I calculated the formation energy and volume per atom for 15 crystals that contain sulfur with PBEsol, using GPAW 26.7.0, and put the results in the table below. Mean atomic mass is just worked out from the formula, so it isn't a computed result like the other columns. Keep in mind that calculations like these don't tell you whether all of these crystals can actually be made. Some of them exist only on paper.

```
crystal              formation energy (eV/atom)  volume per atom (Å³)  mean atomic mass (u)
SnPb3Te3S (P4/mmm)                       -0.354                30.770                144.40
SnPb3Se2S2 (Pmm2)                        -0.512                26.615                120.30
Ga2Tl2TeSe2S (Fmm2)                      -0.483                25.873                108.23
Ga3Te2S (P-3m1)                          -0.292                21.961                 82.74
Zn2HgS3 (P3m1)                           -0.594                21.189                 71.25
La2SO2 (P-3m1)                           -3.209                19.264                 68.38
Y3SeS2 (Immm)                            -2.059                21.163                 68.30
CsKS (P4/nmm)                            -1.079                34.508                 68.02
CuAgAs2S2 (Pmn2_1)                       -0.115                20.763                 64.23
MnCdS2 (P-3m1)                           -0.436                18.293                 57.87
PdMoS4 (Imma)                            -0.361                19.093                 55.10
NaSbS2 (P4/mmm)                          -0.615                20.908                 52.22
NaSbS2 (R-3m)                            -0.691                22.340                 52.22
Ge4SeS7 (R3m)                            -0.263                19.499                 49.49
Li2CdSiS4 (I-42m)                        -0.986                20.286                 35.33
```

I don't see any clear relation between the volume per atom and the formation energy in this table. The highest formation energy here belongs to CuAgAs2S2, at -0.115 eV/atom. The lowest formation energy belongs to La2SO2, at -3.209 eV/atom. La2SO2 and PdMoS4 are practically tied on volume per atom (19.264 Å³ vs. 19.093 Å³), while the formation energy differs clearly (-3.209 eV/atom vs. -0.361 eV/atom).